Maximum shift of a host atom and density of states near the Fermi level of point defects in crystals that contain tantalum

Using the unnamed code and PBEsol, we calculated the maximum shift of a host atom and density of states near the Fermi level of 11 point defects in crystals that contain tantalum, and the table that follows lists them for each crystal.

| crystal | crystal structure | defect | max. shift of a host atom (Å) | DOS within 0.4 eV of the Fermi level (states/eV per atom) |
|---|---|---|---|---|
| TiTaC | Imma | Ta interstitial, cell of 25 atoms | 0.73 | 0.56 |
| TaVC2 | P4/mmm | N interstitial, cell of 33 atoms | 0.37 | 0.44 |
| Ta8W | I4/mmm | N interstitial, cell of 28 atoms | 0.37 | 1.01 |
| TiTa4Al18W | Cmmm | Ta vacancy (site 2 of 2), cell of 47 atoms | 0.15 | 0.24 |
| HfTaNbC3 | Imm2 | Nb vacancy, cell of 29 atoms | 0.11 | 0.26 |
| Ta2NbC3 | P-3m1 | Nb vacancy, cell of 23 atoms | 0.10 | 0.28 |
| TaCr2 | P6_3/mmc | Cr vacancy (site 1 of 2), cell of 35 atoms | 0.10 | 0.97 |
| TaCo3 | Cu3Au type | Co vacancy, cell of 31 atoms | 0.08 | 1.10 |
| Ti3Ta3Al2C4 | P3m1 | Al vacancy (next to 6 Al and 6 Ti), cell of 47 atoms | 0.05 | 0.43 |
| TiTaSi4 | Amm2 | Ta-on-Ti antisite, cell of 30 atoms | 0.04 | 0.42 |
| Ta3CN2 | R32 | C vacancy, cell of 23 atoms | 0.02 | 0.34 |

The maximum shift of a host atom and the density of states near the Fermi level do not appear to be related in any clear way for these crystals. The 6 crystals that contain carbon have a mean density of states near the Fermi level of 0.39 states/eV per atom, while the others average 0.75 states/eV per atom.